The following table holds 11 point defects in crystals that contain oxygen. For each of them the substitution energy and distance to the site's neighbours were calculated with PBEsol, and the program used was VASP 6.6.1.

```json
[
  {"crystal": "BaSr2Hf3O9", "crystal structure": "P4/mmm", "defect": "P-doped, cell of 30 atoms", "substitution energy (eV)": 7.340, "mean distance to neighbours (Å)": 2.5083},
  {"crystal": "MgZn3O4", "crystal structure": "P3m1", "defect": "La-doped, cell of 32 atoms", "substitution energy (eV)": 0.278, "mean distance to neighbours (Å)": 2.2307},
  {"crystal": "MgZnGeSnO6", "crystal structure": "R3", "defect": "Ag-doped, cell of 40 atoms", "substitution energy (eV)": 6.751, "mean distance to neighbours (Å)": 2.2477},
  {"crystal": "La2O3", "crystal structure": "P-3m1", "defect": "N-doped, −1% biaxial strain in the (0001) plane, cell of 30 atoms", "substitution energy (eV)": 5.363, "mean distance to neighbours (Å)": 2.7223},
  {"crystal": "Cu2O", "crystal structure": "Pn-3m", "defect": "F-doped, cell of 24 atoms", "substitution energy (eV)": 1.409, "mean distance to neighbours (Å)": 1.9966},
  {"crystal": "ZnCdO2", "crystal structure": "P3m1", "defect": "Ga-doped, −0.75% biaxial strain in the (0001) plane, cell of 36 atoms", "substitution energy (eV)": -1.178, "mean distance to neighbours (Å)": 1.8962},
  {"crystal": "MgCdSn2O6", "crystal structure": "R3", "defect": "Al-doped, cell of 40 atoms", "substitution energy (eV)": -2.574, "mean distance to neighbours (Å)": 2.0337},
  {"crystal": "LiGaO2", "crystal structure": "R-3m", "defect": "F-doped, cell of 28 atoms", "substitution energy (eV)": 1.680, "mean distance to neighbours (Å)": 2.1797},
  {"crystal": "LaYAl2O6", "crystal structure": "Imm2", "defect": "Sr-doped, cell of 40 atoms", "substitution energy (eV)": 3.734, "mean distance to neighbours (Å)": 2.6918},
  {"crystal": "Zn2GeSnO6", "crystal structure": "R3", "defect": "Ga-doped, cell of 40 atoms", "substitution energy (eV)": 1.275, "mean distance to neighbours (Å)": 1.9923},
  {"crystal": "MgGa2O4", "crystal structure": "Imma", "defect": "Ti-doped, cell of 28 atoms", "substitution energy (eV)": -2.105, "mean distance to neighbours (Å)": 2.0181}
]
```

The substitution energy ranges from -2.574 eV for Al-doped MgCdSn2O6 up to 7.340 eV for P-doped BaSr2Hf3O9. There is a tendency for the substitution energy and the distance to the site's neighbours to rise together: crystals with a higher substitution energy usually have a larger distance to the site's neighbours. Ga-doped Zn2GeSnO6 and Al-doped MgCdSn2O6 go against the tendency. Although the substitution energy of Ga-doped Zn2GeSnO6 is higher (1.275 eV versus -2.574 eV), its distance to the site's neighbours is smaller than that of Al-doped MgCdSn2O6 (1.9923 Å versus 2.0337 Å). Defect energies are for atoms exchanged with the pure elements, and the defects are neutral.